## Calculated formation energy, net spin moment per atom and band gap on the k-point mesh for crystals that contain cobalt

For 18 crystals that contain cobalt, the formation energy, net spin moment per atom and band gap on the k-point mesh were calculated with PBE+U. The calculations were done in VASP. The table shows the results. A gap below 0.1 eV counts as zero.

```
crystal      structure  formation energy (eV/atom)  net moment per atom (μB)  gap on the k-point mesh (eV)
Eu2Co4Si3Ge       P4mm                       −0.54                       1.4                           0.0
EuCd3Co2          Cmcm                        0.08                       0.8                           0.0
MnCoAg2F7         Imma                       −2.10                       0.6                           0.3
GdCo6Si6        P6/mmm                       −0.53                       0.6                           0.0
VCoTeO6         P4_2nm                       −1.82                       0.4                           1.2
Li14MnCoO9          P3                       −2.00                       0.3                           2.9
SrFeCo4O7       Cmc2_1                       −1.64                       0.3                           0.5
K2CoSi2O6       C222_1                       −2.65                       0.3                           3.2
NaCoGeO4        P6_222                       −1.76                       0.2                           1.3
La3HfCo5O14         P1                       −2.49                       0.2                           1.3
FeCo2As2O9        I4cm                       −1.43                       0.1                           0.1
Co3Ni9O16        P-4m2                       −1.16                       0.1                           0.0
SrCo2Si2O7      Pmn2_1                       −2.65                       0.0                           3.0
KNaCoF5           C2/m                       −2.65                       0.0                           2.3
Sr2CoTeO6       P2_1/c                       −2.34                       0.0                           1.7
CoWO3F          P2_1/c                       −2.00                       0.0                           2.1
RbInCoF6          Imma                       −2.75                       0.0                           2.4
CoSbO3            Pnma                       −1.46                       0.0                           0.0
```

Most crystals with a larger band gap on the k-point mesh show a lower formation energy. This does not have to hold for every pair. The trend does not hold for Li14MnCoO9 and La3HfCo5O14. Li14MnCoO9 has a band gap on the k-point mesh of 2.9 eV, while La3HfCo5O14 has 1.3 eV. However, Li14MnCoO9 has a formation energy of −2.00 eV/atom, which is higher than the −2.49 eV/atom of La3HfCo5O14.